## Formation energy, minimum direct gap and volume per atom of crystals that contain tungsten

This section treats 6 crystals that contain tungsten. The table gives their formation energy, minimum direct gap and volume per atom, each computed with PBE in GPAW 26.7.0.

```
crystal            formation energy (eV/atom)  minimum direct gap (eV)  volume per atom (Å³)
HfWO5 (I4mm)                            −2.57                      1.6                  19.7
WMoO6 (P4/mmm)                          −1.98                      0.2                  13.9
RbSrLaWO6 (F-43m)                       −2.59                      2.6                  16.1
WMoTeO9 (P3m1)                          −1.58                      1.5                  13.8
TiWO5 (I4mm)                            −2.39                      0.7                  17.7
W3MoO12 (Amm2)                          −2.10                      0.4                  14.4
```

On the whole, the volume per atom falls as the formation energy rises, although the trend admits exceptions. One exception concerns HfWO5 and RbSrLaWO6: HfWO5 has the higher formation energy, −2.57 eV/atom compared with −2.59 eV/atom, but its volume per atom, 19.7 Å³, is larger than the 16.1 Å³ of RbSrLaWO6.

The 3 crystals that contain molybdenum have a mean volume per atom of 14.0 Å³, the others one of 17.8 Å³. The volume per atom spans a range from 13.8 Å³ for WMoTeO9 to 19.7 Å³ for HfWO5.

Volumes from PBE typically exceed measured ones by a small amount, which makes the densities slightly too low.